Computed Young's modulus, longitudinal speed of sound and volume per atom for crystals of two elements

The following table holds Young's modulus, longitudinal speed of sound and volume per atom of 16 crystals of two elements, as computed with PET-MAD-S 1.6 in UPET.

| crystal | Young's modulus (GPa) | longitudinal speed of sound (km/s) | volume per atom (Å³) |
|---|---|---|---|
| PtRu7 (Fmm2) | 356 | 5.765 | 13.7 |
| MoO3 (ReO3 type) | 280 | 9.019 | 13.6 |
| V3W5 (Im-3m) | 245 | 4.774 | 15.0 |
| Mg2C (antifluorite) | 175 | 8.712 | 13.4 |
| Al2Cu (antifluorite) | 159 | 6.774 | 15.9 |
| RuBi2 (Pnnm) | 153 | 3.915 | 24.0 |
| AgPd (P4/mmm) | 110 | 4.002 | 16.1 |
| ScAg (CsCl type) | 93 | 4.454 | 20.0 |
| Ta7Nb (Im-3m) | 88 | 3.345 | 18.2 |
| CuH2 (rutile) | 85 | 5.183 | 7.1 |
| YCd (CsCl type) | 81 | 4.086 | 26.1 |
| Al3In (Cu3Au type) | 42 | 4.606 | 18.3 |
| Mg2Pb (CdI2 type) | 41 | 3.232 | 25.0 |
| NaBr (rock salt) | 34 | 3.538 | 26.3 |
| Lu2Mg (R32) | 33 | 2.769 | 26.5 |
| YSn3 (Cu3Au type) | 28 | 3.112 | 25.9 |

For the Young's modulus, PtRu7 leads the table with 356 GPa, and YSn3 comes last with 28 GPa. The table shows the Young's modulus mostly following the longitudinal speed of sound: higher longitudinal speed of sound, higher Young's modulus. Not every pair follows the pattern. For CuH2 and RuBi2, the longitudinal speeds of sound are 5.183 km/s and 3.915 km/s, so CuH2 has the higher longitudinal speed of sound, yet the Young's moduli are 85 GPa and 153 GPa, and the Young's modulus of CuH2 is the lower one.